Calculations with PET-OMat-S, performed in UPET, provide the shear modulus, volume per atom and elastic constant C12 of 7 crystals that contain aluminium, which are shown in the table.

```
crystal            shear modulus (GPa)  volume per atom (Å³)  C12 (GPa)
AlWN2 (P-3m1)                      199                   9.4      177.7
AlRu2O4 (spinel)                    31                  10.7      145.8
Al3FeNi3Ag (P4mm)                   62                  12.5      130.7
Al2Ni7Sn2 (P-6m2)                   41                  13.5      142.4
TaAlRu2 (P4/mmm)                   111                  14.8      165.2
Ta3NbAl8 (P3m1)                     77                  15.8       80.5
ZnAl4 (R-3m)                        22                  16.2       56.2
```

The largest volume per atom in the table belongs to ZnAl4 (16.2 Å³), while AlWN2 has the smallest (9.4 Å³). The volume per atom and the elastic constant C12 tend to move in opposite directions: most crystals with a larger volume per atom have a lower elastic constant C12. Not every pair follows this rule. With 14.8 Å³ against 12.5 Å³, TaAlRu2 has a larger volume per atom than Al3FeNi3Ag, but its elastic constant C12 is higher: 165.2 GPa compared with 130.7 GPa.